**Computed density of states near the Fermi level and formation energy in crystals of space group P-3m1**

In this table you will find 17 crystals of space group P-3m1. I computed their density of states near the Fermi level and formation energy with PBEsol, running GPAW. The mean atomic mass in the table is not a result of the calculations. It follows directly from the formula.

```
crystal	DOS within 0.2 eV of the Fermi level (states/eV per atom)	mean atomic mass (u)	formation energy (eV/atom)
In2Ni	0.59	96	0.05
Hg3Te2S	0.47	148	-0.07
Hg2SnTe2Se	0.26	142	-0.18
Zn3Te2Se	0.40	88	-0.23
Cd3Te2S	0.29	104	-0.32
Ta5VC4	0.65	100	-0.34
FeCo2Si6	0.52	38	-0.49
WMoN2	0.44	77	-0.51
Ta2NbSiC2	0.51	84	-0.52
AlIr2Si2	0.21	94	-0.62
SrTiI2	0.84	97	-0.67
BaSrPt2As2	0.65	127	-0.97
Nb4BCS2	0.41	57	-0.97
Zr4Al2CN	0.38	56	-0.98
ZrCrN2	0.37	43	-0.98
HfTaN2	0.41	97	-1.27
Cs2NbF6	1.14	53	-2.99
```

If there is a connection between density of states near the Fermi level and formation energy in these crystals, the table does not show it clearly. The mean density of states near the Fermi level is 0.69 states/eV per atom for the 3 crystals that contain niobium and 0.46 states/eV per atom for all others.